For each of 15 crystals of space group P3m1 that contain selenium, we calculated the density of states near the Fermi level and lattice parameter a with rev-vdW-DF2, using VASP.

```
crystal	DOS within 0.2 eV of the Fermi level (states/eV per atom)	a (Å)
NbWTe2Se2	0.573	3.488
NbCrSe2S2	0.537	3.262
NbMo2Te4Se2	0.536	3.505
ReSnSe4	0.501	3.691
TaMo2Te4Se2	0.481	3.502
TiPt2Te3Se3	0.460	3.851
Al2CuGeSe5	0.387	3.713
ZrVSnSe6	0.379	3.706
VCrSe2S2	0.372	3.174
TaSnSe2S2	0.359	3.597
Hf2TeSeS2	0.350	3.617
Pt2Te2SeS	0.304	3.899
Hg2SnTe2Se	0.282	4.311
ZrTeSe	0.230	3.846
Zn3SiSe	0.220	4.056
```

Where the density of states near the Fermi level is higher, the lattice parameter a is usually smaller. The trend has exceptions. ReSnSe4 has a higher density of states near the Fermi level than VCrSe2S2 (0.501 states/eV per atom against 0.372 states/eV per atom), yet its lattice parameter a, 3.691 Å, is larger than that of VCrSe2S2, 3.174 Å. The 3 crystals that contain niobium have a mean lattice parameter a of 3.418 Å, compared with 3.747 Å for the rest.